The table below gives the minimum direct gap, electron affinity and ionisation energy of 10 films with (100) faces. All values come from PBE calculations carried out in SIESTA. We take the crystal structures from relaxations carried out beforehand with PBEsol.

```
crystal          crystal structure             film  minimum direct gap (eV)  electron affinity (eV)  ionisation energy (eV)
KLaHf2O6(100)                I-42m           11.4 Å                    3.832                    1.85                    5.68
La4H3N3(100)                  P2/m           18.0 Å                    1.515                    2.14                    3.47
LiBeAs(100)                 P4/nmm            7.5 Å                    1.662                    2.73                    4.04
SiGe(100)                     Imm2  3.9 Å, H-capped                    2.174                    2.80                    4.98
HfO2(100)                   Pca2_1            5.2 Å                    4.105                    3.13                    7.24
Ga3In2As5(100)               I-4m2            4.1 Å                    1.346                    3.59                    4.94
Mg4ZnO5(100)                  C2/m           17.2 Å                    0.214                    3.75                    3.97
ZnGeN2(100)                 Pna2_1           13.6 Å                    1.209                    4.01                    5.22
CdCu2GeSe4(100)              I-42m            8.6 Å                    0.729                    4.61                    5.29
Mg2SiSnN4(100)                 I-4            9.4 Å                    0.206                    4.76                    4.92
```

As a rule, though not without exception, the crystals with the larger electron affinity show the smaller minimum direct gap. HfO2(100) and La4H3N3(100) depart from the trend. With an electron affinity of 3.13 eV, HfO2(100) exceeds La4H3N3(100) (2.14 eV), yet the minimum direct gap of HfO2(100), 4.105 eV, is larger than that of La4H3N3(100), 1.515 eV. The electron affinity spans a range from 1.85 eV for KLaHf2O6(100) to 4.76 eV for Mg2SiSnN4(100).